Below are maximum atomic spin moment and defect formation energy of 6 point defects in crystals that contain copper. They come from r2SCAN calculations run in GPAW.

```
crystal    crystal structure                                     defect  max. spin moment of an atom (μB)  defect formation energy (eV)
CrCuS2                   R3m  S vacancy (6-fold site), cell of 27 atoms                               2.9                           2.7
Al3CoCuIr               P4mm               Cu vacancy, cell of 23 atoms                               0.8                           0.5
ScAlCu2O4              P-3m1               Sc vacancy, cell of 31 atoms                               0.3                          11.2
InCuGeSe4                I-4               In vacancy, cell of 34 atoms                               0.2                           3.6
AlCuCl4                P-42c          Cu interstitial, cell of 25 atoms                               0.2                           2.8
ZnCu2O4               I4_1/a        Zn-on-Cu antisite, cell of 28 atoms                               0.1                          -0.4
```

For the defect formation energy, the Zn-on-Cu antisite in ZnCu2O4 marks the low end of the table and the Sc vacancy in ScAlCu2O4 the high end. Between the maximum atomic spin moment and the defect formation energy, this table shows no clear connection.